### Crystals that contain boron: band gaps

Using optB86b-vdW in VASP, we calculated the band gaps of 14 crystals that contain boron, and the results are listed below. For the record, rVV10 was used to relax the crystal structures before these values were calculated. The mean atomic mass is not a calculated result. It follows directly from the formula.

| crystal | band gap (eV) | mean atomic mass (u) |
|---|---|---|
| GaB3P2N2 (Pmm2) | 0.6 | 24.01 |
| InBSbN (Cm) | 0.0 | 65.35 |
| Al5BN6 (P-62m) | 2.2 | 19.15 |
| GaB2SbN2 (Cm) | 0.0 | 40.19 |
| BSbN2 (Pmma) | 0.0 | 40.15 |
| AlBN2 (Amm2) | 2.7 | 16.45 |
| B2TeC (R3m) | 0.0 | 40.31 |
| ScBN2 (Pmma) | 0.5 | 20.95 |
| Al4B4PN7 (Pm) | 0.3 | 17.51 |
| InB2SbN2 (Cm) | 0.0 | 47.70 |
| InBN2 (Pmma) | 0.2 | 38.41 |
| GaBSbN (R3m) | 0.0 | 54.08 |
| AlB3N4 (Amm2) | 2.4 | 14.43 |
| AlB3P4 (Amm2) | 0.4 | 22.91 |

Splitting the table, the 5 entries that contain aluminium come out at a mean band gap of 1.6 eV, compared with 0.1 eV for the remainder. In most cases, the crystals with a higher mean atomic mass show a smaller band gap. Exceptions exist. Take GaB3P2N2: its mean atomic mass, 24.01 u, is higher than that of Al4B4PN7, 17.51 u. Yet its band gap, 0.6 eV, is larger than that of Al4B4PN7, 0.3 eV.